For 12 films with (001) faces, the mean nearest-neighbour distance and ionisation energy given below were obtained from PBE calculations performed with Quantum ESPRESSO.

| crystal | crystal structure | film | mean nearest-neighbour distance (Å) | ionisation energy (eV) |
|---|---|---|---|---|
| SiGeO4(001) | P2_1/c | 7.1 Å | 1.706 | 7.2 |
| SrO(001) | – | 13 Å, Sr at the surface | 2.534 | 3.6 |
| RbF(001) | rock salt | 17.2 Å | 2.838 | 5.7 |
| YNbO4(001) | P2/c | 5.3 Å | 1.933 | 7.2 |
| GeO2(001) | P4_12_12 | 7.3 Å | 1.727 | 8.1 |
| LaNbO4(001) | I4_1/a | 5.9 Å | 1.951 | 6.8 |
| ScN(001) | rock salt | 9.0 Å | 2.189 | 3.5 |
| SnTe(001) | rock salt | 9.6 Å | 3.099 | 4.2 |
| HfO2(001) | P2_1/c | 5.2 Å | 1.992 | 7.1 |
| TiO2(001) | P4_2/mnm | 4.4 Å | 1.880 | 5.4 |
| ScAlO3(001) | C2/m | 17.3 Å | 1.831 | 6.4 |
| Sc4InN5(001) | I4/m | 4.5 Å | 2.165 | 3.9 |

- As a rule, though not without exceptions, crystals whose mean nearest-neighbour distance is larger have a lower ionisation energy.
- One departure from the trend involves RbF(001) and Sc4InN5(001): RbF(001) has the larger mean nearest-neighbour distance of the two (2.838 Å versus 2.165 Å) but the higher ionisation energy (5.7 eV versus 3.9 eV).
- Among the crystals considered, SnTe(001) has the largest mean nearest-neighbour distance (3.099 Å) and SiGeO4(001) the smallest (1.706 Å).